# Table of formation energy and minimum direct gap for crystals that contain nitrogen

This table collects calculated formation energy and minimum direct gap for 12 crystals that contain nitrogen, obtained with optB88-vdW in SIESTA. The mean atomic mass is not a result of the calculations but follows from the formula.

| crystal | formation energy (eV/atom) | mean atomic mass (u) | minimum direct gap (eV) |
|---|---|---|---|
| BN (rock salt) | 0.166 | 12.4 | 5.76 |
| H3Se2C4NO (P-1) | -0.107 | 21.7 | 0.58 |
| H3C4S2NO (P-1) | -0.266 | 13.2 | 0.95 |
| Mg2ZrGeN4 (Cm) | -0.824 | 33.6 | 0.18 |
| Hf3Ge3N8 (Imm2) | -0.971 | 61.8 | 0.70 |
| ScInN2 (P4/mmm) | -1.124 | 46.9 | 0.51 |
| YGaN2 (R-3m) | -1.156 | 46.7 | 1.59 |
| Sr2SiGeN4 (I-4) | -1.197 | 41.5 | 3.41 |
| Ba3SbN (P6_3/mmc) | -1.209 | 109.6 | 0.71 |
| Al4PN3 (Cm) | -1.254 | 22.6 | 0.48 |
| ScGaN2 (R-3m) | -1.323 | 35.7 | 2.61 |
| Sc2InN3 (P-3m1) | -1.580 | 41.1 | 2.17 |

The largest minimum direct gap in the table belongs to BN, at 5.76 eV, and the smallest to Mg2ZrGeN4, at 0.18 eV. The formation energy and the minimum direct gap appear unrelated across these crystals.